Computed lattice parameter a and elastic constant C11 of crystals with the antifluorite structure

We calculated lattice parameter a and elastic constant C11 for 11 crystals with the antifluorite structure. The method was PBE, and the program was SIESTA.

```
crystal	a (Å)	C11 (GPa)
In2Cd	6.9911	42
K2O	6.4400	73
Na2O	5.6269	102
Mg2Ge	6.4555	107
Mg2Si	6.3854	118
Ga2Pt	6.0353	127
Ag2O	5.7578	131
Al2Au	6.0926	138
Li2O	4.6749	199
Ir2Sb	6.0819	295
Ir2P	5.5925	585
```

Of all entries, Ir2P has the highest elastic constant C11 (585 GPa). In2Cd has the lowest (42 GPa). Where the lattice parameter a is larger, the elastic constant C11 is usually lower. One exception involves Al2Au and Na2O. Of the two, Al2Au has the larger lattice parameter a, 6.0926 Å to 5.6269 Å. Its elastic constant C11, at 138 GPa, is higher than the 102 GPa of Na2O.